In the table, 10 crystals of space group Fm-3m that contain oxygen appear with their density and lattice parameter a. Each value was calculated with PBE in CP2K.

```
crystal    density (g/cm³)   a (Å)
WTeO6                5.941  7.6942
Sr2VGaO6             5.470  7.8072
Sr2TaGaO6            6.832  7.9761
Sr2NbGaO6            5.619  8.0046
Sr2ZrTiO6            5.070  8.1309
AlPb2BiO6            9.213  8.1337
LuNbPb2O6            8.836  8.3635
Ba2ZrHfO6            7.067  8.4431
Cs2AuPtO6            7.947  8.5731
Ca6GeSnO2            3.460  9.6203
```

Knowing the lattice parameter a of a crystal in this set did not tell us much about its density. At one end of the range stood AlPb2BiO6, with a density of 9.213 g/cm³, the highest density in the table. At the other end stood Ca6GeSnO2, with 3.460 g/cm³.